Computed mean nearest-neighbour distance, formation energy and density in crystals that contain hafnium

The table below lists the mean nearest-neighbour distance, formation energy and density of 17 crystals that contain hafnium, which I calculated with MS2 in VASP 6.6.1. One column differs from the others: the mean atomic mass is given by the formula, not by the calculations.

```
crystal    structure  mean nearest-neighbour distance (Å)  formation energy (eV/atom)  mean atomic mass (u)  density (g/cm³)
HfPtRuSi2      I-4m2                                 2.45                     -0.7188                 106.2             11.6
HfMoSi         P-62m                                 2.61                     -0.5672                 100.8             10.3
Hf2SN           Pmm2                                 2.39                     -1.4234                 100.8             11.7
HfN          WC type                                 2.28                     -1.4566                  96.2             13.7
HfN         wurtzite                                 2.10                     -1.3307                  96.2             11.1
Hf2TaC3        P-3m1                                 2.26                     -0.8952                  95.7             13.5
Hf4C3N         Pm-3m                                 2.29                     -1.2684                  95.5             13.2
HfPbO3          P4mm                                 2.12                     -2.7045                  86.7             10.3
HfTaNbN3        P3m1                                 2.20                     -1.2400                  82.4             12.5
HfTaVN3         P3m1                                 2.15                     -1.2503                  75.4             12.2
HfTiCN        P4/mmm                                 2.20                     -1.4349                  63.1              9.6
Hf2WSiO8          P2                                 1.88                     -2.8540                  58.1              9.1
ZrHfO4          Cmmm                                 2.08                     -3.6311                  55.6              7.3
Hf2SiSnO8         P2                                 1.89                     -2.9591                  52.6              8.1
HfGeO4          Cmmm                                 1.94                     -2.6799                  52.5              7.9
Sr2HfTiO6       C2/m                                 2.10                     -3.4558                  49.8              6.5
HfSiO4      I4_1/amd                                 1.70                     -3.3552                  45.1              7.0
```

If we sort the table by mean nearest-neighbour distance, HfSiO4 comes at one end with 1.70 Å and HfMoSi at the other with 2.61 Å. Broadly, I see mean atomic mass and mean nearest-neighbour distance rising and falling together here, in the sense that a higher mean atomic mass tends to come with a larger mean nearest-neighbour distance. I would point to HfN (wurtzite) and HfTaNbN3 as a case that goes against this. Although HfN (wurtzite) has the higher mean atomic mass (96.2 u, compared with 82.4 u), its mean nearest-neighbour distance (2.10 Å) is smaller than that of HfTaNbN3 (2.20 Å). Likewise, Hf2WSiO8 has a higher mean atomic mass than Sr2HfTiO6, at 58.1 u compared with 49.8 u, while its mean nearest-neighbour distance, 1.88 Å, is smaller than that of Sr2HfTiO6, which is 2.10 Å. Calculations of this kind leave open whether each of these crystals can be made. A few exist only on paper.